Maximum zone-centre phonon frequency without LO shift, minimum optical phonon frequency and volume per atom for crystals that contain oxygen

Listed here are 8 crystals that contain oxygen with their maximum zone-centre phonon frequency without LO shift, minimum optical phonon frequency and volume per atom. All values were calculated with MACE-MPA-0+D3(BJ) in MACE 0.3.16.

\begin{tabular}{lrrr}
\hline
crystal & max. phonon at Γ, no LO shift (cm⁻¹) & min. optical phonon at Γ (cm⁻¹) & volume per atom (Å³) \\
\hline
BaHf2PbO6 (Amm2) & 736 & -26.9 & 14.5 \\
ScGaO3 (R-3c) & 694 & -252.3 & 10.4 \\
Gd2SeO2 (I4/mmm) & 512 & 72.7 & 17.8 \\
TaSbO5 (Amm2) & 874 & 40.5 & 14.1 \\
P2TeO8 (C2/m) & 1203 & -70.9 & 12.7 \\
LuTaO4 (P-4m2) & 676 & -92.0 & 10.9 \\
CaZnO2 (P-4m2) & 475 & 171.7 & 13.0 \\
BaLiTiNbO6 (F-43m) & 843 & -239.1 & 12.7 \\
\hline
\end{tabular}

Where the volume per atom is larger, the minimum optical phonon frequency is in most cases higher too. This does not hold for BaHf2PbO6 and CaZnO2. The volume per atom of BaHf2PbO6 is larger (14.5 Å³ against 13.0 Å³), while its minimum optical phonon frequency is lower (-26.9 cm⁻¹ against 171.7 cm⁻¹). Where a frequency below is negative, it denotes an imaginary mode, which indicates that the structure is unstable as given.